# Films that contain manganese: density of states near the Fermi level and maximum atomic spin moment

We run FLEUR MaX-R8.1 with LDA on 9 films that contain manganese and report their calculated density of states near the Fermi level and maximum atomic spin moment in the table. Before these calculations, we relax the crystal structures with PBEsol.

| crystal | crystal structure | film | DOS within 0.2 eV of the Fermi level (states/eV per atom) | max. spin moment of an atom (μB) |
|---|---|---|---|---|
| Mn3BiSb2(10-10) | – | 10 Å, Bi at the surface | 0.94 | 3.015 |
| MnAlNi2(110) | – | 8 Å, Mn at the surface | 0.65 | 3.415 |
| MnSb(10-10) | – | 10 Å, Sb at the surface | 0.99 | 2.936 |
| Mn2CdSi(110) | P4/mmm | 7.7 Å | 0.75 | 2.511 |
| MnCoGe2(100) | C2/m | 5.5 Å | 0.77 | 2.917 |
| Mn2Fe3Ni5(101) | – | 10 Å, Mn at the surface | 1.05 | 2.902 |
| MnCo(110) | CsCl type | 9.9 Å | 1.30 | 2.897 |
| MnCoPt2(110) | – | 8 Å, Mn at the surface | 1.32 | 3.765 |
| MnFe2Ni2(110) | – | 8 Å, Mn at the surface | 1.42 | 3.019 |

The maximum atomic spin moment ranges from 2.511 μB for Mn2CdSi(110) to 3.765 μB for MnCoPt2(110). In this table, the maximum atomic spin moment and the density of states near the Fermi level show no clear relation.